We calculated the distance to the site's neighbours, gap between filled and empty levels and change in volume per atom of 9 point defects in crystals that contain oxygen with HSE06. The runs were done in the unnamed plane-wave code. The table shows the results.

```
crystal,crystal structure,defect,mean distance to neighbours (Å),gap between filled and empty levels (eV),change in volume (%)
BaTiO3,P4mm,"Ge-doped, cell of 30 atoms",2.4249,1.356,12.4
MgGeO3,R-3,4.17% S,2.2544,4.731,3.9
Zn2BiSbO6,R-3,"F-doped, cell of 30 atoms",2.2462,0.000,3.2
Al4CO4,Cmc2_1,3.12% S,2.2085,4.008,1.0
Y2Si2O7,C2/m,16.7% Sc,2.1290,6.668,-2.3
InAgO2,R-3m,"Ga-doped, cell of 28 atoms",2.0268,1.661,-2.9
KNbO3,Amm2,"Ta-doped, cell of 40 atoms",2.0136,3.592,-0.3
ZnWO4,P2/c,"Mo-doped, cell of 24 atoms",1.9356,4.209,-0.1
GaInO3,P6_3/mmc,12.5% Al,1.8777,3.380,-0.7
```

The largest value of the change in volume per atom is 12.4 %, for Ge-doped BaTiO3. The smallest is −2.9 %, for Ga-doped InAgO2. Crystals with a larger distance to the site's neighbours mostly have a larger change in volume per atom. Compare Y2Si2O7 with 16.7% Sc and Mo-doped ZnWO4. Y2Si2O7 with 16.7% Sc has a larger distance to the site's neighbours, 2.1290 Å against 1.9356 Å. Yet its change in volume per atom is smaller, −2.3 % against −0.1 %. Compare also Ga-doped InAgO2 with GaInO3 with 12.5% Al. Ga-doped InAgO2 has the larger distance to the site's neighbours of the two (2.0268 Å and 1.8777 Å). Even so, the change in volume per atom of Ga-doped InAgO2 is smaller: −2.9 %, against −0.7 % for GaInO3 with 12.5% Al.